Here we compare 11 crystals of space group P-62m that contain oxygen. We calculate their band gap and lattice parameter a with r2SCAN, using the unnamed code. The formula gives the mean atomic mass directly, independent of the calculations.

| crystal | mean atomic mass (u) | band gap (eV) | a (Å) |
|---|---|---|---|
| Ca2H3NO6 | 16.1 | 3.37 | 6.3244 |
| Sr2H3NO6 | 24.0 | 3.37 | 6.5970 |
| BaSr5O6 | 56.0 | 3.35 | 6.2192 |
| Ba2H3NO6 | 32.3 | 3.24 | 6.9400 |
| NaO | 19.5 | 2.48 | 6.1569 |
| Ca2PH3O6 | 17.5 | 2.06 | 6.4984 |
| VO | 33.5 | 0.00 | 4.8222 |
| HfO | 97.2 | 0.00 | 5.2093 |
| ZrTi5O6 | 35.5 | 0.00 | 5.0282 |
| ZrO | 53.6 | 0.00 | 5.2843 |
| TiO | 31.9 | 0.00 | 4.9805 |

Ba2H3NO6 has the largest lattice parameter a in the table, 6.9400 Å, and VO has the smallest lattice parameter a, 4.8222 Å. Crystals with a larger lattice parameter a mostly have a larger band gap as well. The tendency fails for Ba2H3NO6 against Ca2H3NO6: the lattice parameter a of Ba2H3NO6 is larger (6.9400 Å versus 6.3244 Å), and still its band gap is smaller (3.24 eV versus 3.37 eV).